### A comparison of minimum direct gaps among crystals with the half-Heusler structure

The table below lists the minimum direct gaps of 7 crystals with the half-Heusler structure, calculated with WC in FLEUR MaX-R8.1. All calculations start from structures previously relaxed with r2SCAN. Mean atomic masses were not computed in this study but derived from the formulas.

| crystal | mean atomic mass (u) | minimum direct gap (eV) |
|---|---|---|
| TiCoSb | 76.2 | 1.76 |
| TaIrGe | 148.6 | 1.60 |
| TiInAu | 119.9 | 0.73 |
| LiZnAs | 49.1 | 0.56 |
| HfInAu | 163.4 | 0.74 |
| NbFeSb | 90.2 | 1.19 |
| ZrInAu | 134.3 | 0.52 |

TiCoSb has the largest minimum direct gap in the set, at 1.76 eV, while the smallest minimum direct gap belongs to ZrInAu, at 0.52 eV. Set against the minimum direct gap, the mean atomic mass of these crystals shows no evident trend. Along TiInAu 0.73 eV, ZrInAu 0.52 eV, HfInAu 0.74 eV, where one element moves down its group, the minimum direct gap does not change in one direction.